The table lists the surface energy, density of states near the Fermi level and work function of 12 films with (100) faces that contain selenium, calculated at the PBEsol level with Quantum ESPRESSO.

```
crystal         crystal structure    film  surface energy (J/m²)  DOS within 0.2 eV of the Fermi level (states/eV per atom)  work function (eV)
TiSe(100)                    Pnma  12.8 Å                   1.77                                                      0.962                 4.8
PdSe2(100)                   Pa-3   6.2 Å                   0.33                                                      0.261                 5.0
Ni6SiSe2(100)                I4mm   7.1 Å                   1.45                                                      0.870                 4.8
Mn2CrSe3(100)                Immm   5.6 Å                   0.86                                                      0.688                 4.0
TlCu2Se2(100)              I4/mmm   7.6 Å                   0.45                                                      0.536                 5.0
NbVSe4(100)                  Cmmm  13.0 Å                   0.46                                                      0.737                 4.9
Cu2GeSe2S(100)               Imm2  11.7 Å                   0.41                                                      0.431                 5.2
Cu3Se2(100)               P-42_1m   9.4 Å                   1.16                                                      0.668                 5.5
Fe2TeSe(100)                 Pmmn   5.8 Å                   0.86                                                      1.035                 4.6
CuSe2(100)                   Pnnm  12.4 Å                   0.54                                                      0.478                 5.0
NbPSe(100)                   Immm   6.9 Å                   1.44                                                      0.606                 4.8
Cd5Se4S(100)                 Immm   5.9 Å                   0.70                                                      0.392                 5.0
```

With some exceptions, the crystals with a higher density of states near the Fermi level also show a higher surface energy. This tendency is not without exceptions. Although TlCu2Se2(100) has the higher density of states near the Fermi level (0.536 states/eV per atom against 0.392 states/eV per atom for Cd5Se4S(100)), its surface energy of 0.45 J/m² is lower than that of Cd5Se4S(100), 0.70 J/m². The density of states near the Fermi level ranges from 0.261 states/eV per atom for PdSe2(100) to 1.035 states/eV per atom for Fe2TeSe(100).